The effective electron mass and band gap of selected crystals of space group P3m1 that contain carbon, as calculated

The data set covers 6 crystals of space group P3m1 that contain carbon. For each of them the effective electron mass and band gap were calculated in the unnamed code with PBEsol, and the results are listed in the table.

```json
[
  {"crystal": "ZrSi3C4", "electron mass (mₑ)": 0.2, "band gap (eV)": 0.498},
  {"crystal": "SnC", "electron mass (mₑ)": 0.1, "band gap (eV)": 0.848},
  {"crystal": "HfSi3C4", "electron mass (mₑ)": 0.4, "band gap (eV)": 0.879},
  {"crystal": "ZrSi5C6", "electron mass (mₑ)": 0.8, "band gap (eV)": 0.933},
  {"crystal": "TiSi3C4", "electron mass (mₑ)": 0.4, "band gap (eV)": 1.054},
  {"crystal": "Si3CO8", "electron mass (mₑ)": 0.6, "band gap (eV)": 5.104}
]
```

Across the table, crystals with a larger band gap tend to have a larger effective electron mass as well, although the trend is not strict. Set against ZrSi3C4, SnC breaks the pattern: with 0.848 eV its band gap is larger than the 0.498 eV of ZrSi3C4, but with 0.1 mₑ its effective electron mass is smaller than the 0.2 mₑ of ZrSi3C4. In the series TiSi3C4 0.4 mₑ, ZrSi3C4 0.2 mₑ, HfSi3C4 0.4 mₑ, where only one element changes as it moves down its group, the effective electron mass does not change in one direction throughout. Of all entries, ZrSi5C6 has the largest effective electron mass, at 0.8 mₑ, while SnC has the smallest effective electron mass, at 0.1 mₑ.